Calculated formation energy, volume per atom, density and band gap for crystals that contain sodium

This section reports calculated formation energy, volume per atom, density and band gap for 10 crystals that contain sodium. All values come from r2SCAN+D3(BJ) calculations carried out in the unnamed plane-wave code.

| crystal | structure | formation energy (eV/atom) | volume per atom (Å³) | density (g/cm³) | band gap (eV) |
|---|---|---|---|---|---|
| Na2Li2TaNb3O12 | R3 | -2.812 | 11.231 | 5.26 | 3.733 |
| NaWO3 | cubic perovskite | -2.312 | 11.584 | 7.31 | 0.000 |
| Na2La2Ti3O10 | I4/mmm | -3.333 | 12.272 | 4.99 | 2.587 |
| Na2La2Zr3O10 | I4/mmm | -3.350 | 14.467 | 5.11 | 3.860 |
| Na2C2SN2O | Pm | -0.734 | 16.482 | 1.84 | 4.366 |
| Na6CdCl8 | Fm-3m | -2.017 | 22.785 | 2.59 | 4.890 |
| NaBiS2 | Cccm | -0.957 | 23.054 | 5.33 | 1.144 |
| Na7LiSe4 | P-43m | -1.287 | 24.369 | 2.75 | 2.852 |
| Na6CdBr8 | Fm-3m | -1.823 | 26.913 | 3.66 | 3.980 |
| NaGaTeSe | P-6m2 | -0.245 | 31.097 | 4.00 | 0.000 |

Crystals with a higher density tend, on the whole, to have a smaller band gap. An exception is Na2Li2TaNb3O12 compared with NaGaTeSe: although the density of Na2Li2TaNb3O12 is higher (5.26 g/cm³ against 4.00 g/cm³), its band gap is larger (3.733 eV against 0.000 eV). In terms of density, NaWO3 (7.31 g/cm³) and Na2C2SN2O (1.84 g/cm³) mark the two ends of the range. Na2Li2TaNb3O12 and NaBiS2 have almost the same density (5.26 g/cm³ and 5.33 g/cm³) but a clearly different band gap (3.733 eV and 1.144 eV).